Computed elastic constant C11 and Young's modulus of crystals of space group R3m that contain arsenic

This table holds calculated values, not measured ones: the elastic constant C11 and Young's modulus of 13 crystals of space group R3m that contain arsenic, obtained with PBEsol in VASP. I did not calculate the mean atomic mass. It comes directly from the chemical formula.

| crystal | mean atomic mass (u) | C11 (GPa) | Young's modulus (GPa) |
|---|---|---|---|
| B2SbAs | 54.58 | 260 | 234.63 |
| Ga5As2P3 | 59.14 | 153 | 122.02 |
| Al2SbAs | 62.66 | 110 | 83.62 |
| Al4GaSb2As3 | 64.59 | 110 | 84.14 |
| InBAs2 | 68.87 | 99 | 86.69 |
| Ga4SbAs2P | 72.68 | 119 | 93.92 |
| Al3GaBiAs3 | 73.05 | 107 | 80.05 |
| In4AsP3 | 78.39 | 112 | 79.70 |
| In5As2P3 | 81.69 | 106 | 75.79 |
| Ga2SbAs | 84.03 | 109 | 86.94 |
| In7Sb2As4P | 98.42 | 86 | 60.86 |
| In2SbAs | 106.58 | 82 | 58.15 |
| InCdAsTe | 107.44 | 76 | 50.55 |

Of all the crystals here, B2SbAs has the highest Young's modulus (234.63 GPa), while InCdAsTe has the lowest (50.55 GPa). On the whole, the elastic constant C11 is higher where the Young's modulus is higher, though not in every case.

The tendency does not hold for InBAs2 and In4AsP3. The Young's modulus of InBAs2 is 86.69 GPa and that of In4AsP3 is 79.70 GPa, but the elastic constant C11 of InBAs2, 99 GPa, is lower than the 112 GPa of In4AsP3. The series B2SbAs 234.63 GPa, Al2SbAs 83.62 GPa, Ga2SbAs 86.94 GPa, In2SbAs 58.15 GPa differs in a single element, taken from successive rows of one group, yet the Young's modulus does not move steadily one way.